## Calculated densities of states near the Fermi level of crystals that contain silicon

What follows is a table of 9 crystals that contain silicon together with their densities of states near the Fermi level. The values are not measured but calculated, using PW91 as implemented in GPAW 26.7.0. The geometries on which these values rest were obtained earlier by relaxation with r2SCAN. Unlike the other columns, the mean atomic mass requires no calculation of this kind, since it is fixed by the formula alone.

```
crystal    structure  mean atomic mass (u)  DOS within 0.2 eV of the Fermi level (states/eV per atom)
SiC               Cm                 20.05                                                      0.147
Si3Sn4C         Pmm2                 71.39                                                      0.163
PtSi            Pnma                111.58                                                      0.233
PdPtSi2       Pmc2_1                 89.42                                                      0.249
ZrCuSi2       P4/nmm                 52.73                                                      0.390
ZrHfSi2         Pmmm                 81.47                                                      0.448
ZrTi2WSi4       Pmm2                 60.39                                                      0.570
ZrTi2VSi4       Pmm2                 43.78                                                      0.577
ZrNbSi2         Pmmm                 60.08                                                      0.579
```

The highest density of states near the Fermi level in the table belongs to ZrNbSi2 and the lowest to SiC, the two values being 0.579 states/eV per atom and 0.147 states/eV per atom. No clear connection between the mean atomic mass and the density of states near the Fermi level can be made out in this table. A mean density of states near the Fermi level of 0.513 states/eV per atom is found for the 5 crystals that contain zirconium, and of 0.198 states/eV per atom for the rest.